**Maximum zone-centre phonon frequency without LO shift, mean nearest-neighbour distance, minimum optical phonon frequency and density, computed for crystals of space group P4mm**

This table contains 9 crystals of space group P4mm with their maximum zone-centre phonon frequency without LO shift, mean nearest-neighbour distance, minimum optical phonon frequency and density, calculated with PET-MAD-S 1.6 in UPET 0.3.1.

```
crystal,"max. phonon at Γ, no LO shift (cm⁻¹)",mean nearest-neighbour distance (Å),min. optical phonon at Γ (cm⁻¹),density (g/cm³)
Mg3Pb3Se4S2,352.8,2.715,-126.4,6.01
Hg3Pb3Se4S2,238.8,2.793,-44.7,8.51
Sn3Sb5,154.7,2.877,48.2,6.55
W3MoS12,534.6,2.212,-90.5,3.80
YPd3Ge,284.8,2.517,83.0,8.64
Cu2GeSbP,240.7,2.525,33.6,6.22
Zn3Pb3Se4S2,336.0,2.530,-159.5,6.77
PbZrO3,554.0,2.136,-61.5,7.88
MoSe3O12,1035.1,1.695,-276.6,3.92
```

Crystals with a larger mean nearest-neighbour distance tend to have a lower maximum zone-centre phonon frequency without LO shift. The tendency does not hold for Mg3Pb3Se4S2 compared with YPd3Ge. Although Mg3Pb3Se4S2 has the larger mean nearest-neighbour distance (2.715 Å, against 2.517 Å for YPd3Ge), its maximum zone-centre phonon frequency without LO shift of 352.8 cm⁻¹ is higher than the 284.8 cm⁻¹ of YPd3Ge. Among the crystals listed, mean nearest-neighbour distance is largest for Sn3Sb5 and smallest for MoSe3O12, with 2.877 Å and 1.695 Å respectively. Phonon frequencies below zero in the table are imaginary frequencies written with a minus sign. Their presence means the structure is not stable as given.